Table of surface energy, work function and mean nearest-neighbour distance for films that contain barium

For 8 films that contain barium, the surface energy, work function and mean nearest-neighbour distance were calculated with PBEsol in GPAW 26.7.0 and collected in the table below.

```
crystal           crystal structure    film  surface energy (J/m²)  work function (eV)  mean nearest-neighbour distance (Å)
BaSrAlGa3(11-20)               P3m1   4.4 Å                  0.848                2.97                               2.7360
BaSi2(11-20)                 P6/mmm  10.2 Å                  0.488                3.13                               2.7240
BaLiBi(11-20)                 P-6m2   7.3 Å                  0.674                3.21                               2.9512
BaAu2(11-20)                 P6/mmm   9.6 Å                  0.732                3.22                               2.9576
BaCo2As2(101)                I4/mmm   7.4 Å                  0.993                3.76                               2.4559
BaRh2As2(101)                I4/mmm   7.7 Å                  0.892                3.81                               2.5675
BaNi2As2(001)                  C2/m  11.7 Å                  0.761                4.22                               2.4820
BaB6(110)                     Pm-3m   9.0 Å                  2.804                4.58                               1.8899
```

The mean nearest-neighbour distance ranged from 1.8899 Å for BaB6(110) to 2.9576 Å for BaAu2(11-20). In most pairs of crystals, the one with the larger mean nearest-neighbour distance had the lower surface energy. An example that did not follow was BaAu2(11-20) against BaSi2(11-20). The mean nearest-neighbour distance was 2.9576 Å for BaAu2(11-20) and 2.7240 Å for BaSi2(11-20), yet the surface energy of BaAu2(11-20) (0.732 J/m²) was higher than that of BaSi2(11-20) (0.488 J/m²).